Crystals that contain silicon: minimum direct gap, formation energy and volume per atom

Listed below are 12 crystals that contain silicon with their minimum direct gap, formation energy and volume per atom, all calculated in VASP with TPSS.

```
crystal,structure,minimum direct gap (eV),formation energy (eV/atom),volume per atom (Å³)
HfSiO4,Imm2,5.1,-3.1142,23.86
SiO2,Fd-3m,5.8,-2.8907,17.22
SnSiO4,P-42_1m,2.1,-2.1786,10.01
SiGeO4,Imm2,3.9,-2.1703,19.37
SnSiO4,Pc,2.8,-2.1488,16.21
Hf3Si3N8,R3,2.8,-1.1904,11.66
Zr3Si3N8,R3,2.5,-1.1445,11.87
MgSiAs2,Pna2_1,1.7,-0.3385,23.92
TiSiC2,P3m1,1.0,-0.1914,11.75
TiSiC2,R3m,1.4,-0.1806,11.80
SiGe3,P-3m1,0.2,0.0262,22.71
SiC3,R3m,3.1,0.3635,8.17
```

At 0.3635 eV/atom, the formation energy of SiC3 is the highest in the table. That of HfSiO4, at -3.1142 eV/atom, is the lowest. As a rule, the formation energy is lower where the minimum direct gap is larger, with some exceptions. SiC3 runs against this: its minimum direct gap is larger than that of SnSiO4 (P-42_1m) (3.1 eV against 2.1 eV), yet its formation energy is higher (0.3635 eV/atom against -2.1786 eV/atom). For the 5 crystals that contain oxygen, the mean formation energy comes to -2.5005 eV/atom. For the others it comes to -0.3794 eV/atom.